**Effective hole mass and minimum direct gap for a set of crystals that contain zinc**

The table below lists the effective hole mass and minimum direct gap of 13 crystals that contain zinc. I calculate all values with revTPSS in VASP. The geometries are those relaxed with r2SCAN, a separate step with another method.

| crystal | hole mass (mₑ) | minimum direct gap (eV) |
|---|---|---|
| Zn4SiSnO8 (F-43m) | 2.31 | 1.492 |
| Zn2AlGa3O8 (R-3m) | 1.84 | 3.001 |
| MgZnSn2O6 (R3) | 1.81 | 2.068 |
| ZnSn2PbO6 (R3) | 1.71 | 1.980 |
| Sc3Zn2AlO8 (R-3m) | 0.94 | 3.268 |
| ZnPb2Te2Se (P3m1) | 0.57 | 1.028 |
| Mg5Zn3Se4S4 (Cm) | 0.55 | 2.121 |
| Zn2Cd4Se3S3 (P3m1) | 0.33 | 0.922 |
| Zn3Cd5Se4S4 (Cm) | 0.29 | 0.918 |
| Zn3CdSe3S (R3m) | 0.28 | 1.329 |
| Zn2TeSe (I-42d) | 0.26 | 1.381 |
| Zn5Te4Se (R3m) | 0.22 | 0.892 |
| Zn4Hg2Te4SeS (C2) | 0.12 | 0.392 |

On the whole, the minimum direct gap rises with the effective hole mass: where the effective hole mass is larger, the minimum direct gap tends to be larger too. Against this tendency, Zn4SiSnO8 has a larger effective hole mass than Sc3Zn2AlO8 (2.31 mₑ against 0.94 mₑ) and yet a smaller minimum direct gap (1.492 eV against 3.268 eV).

Zn4Hg2Te4SeS has the smallest minimum direct gap, 0.392 eV, and Sc3Zn2AlO8 the largest, 3.268 eV. The crystals that contain selenium (8 of them) have a mean minimum direct gap of 1.123 eV, the others one of 2.362 eV.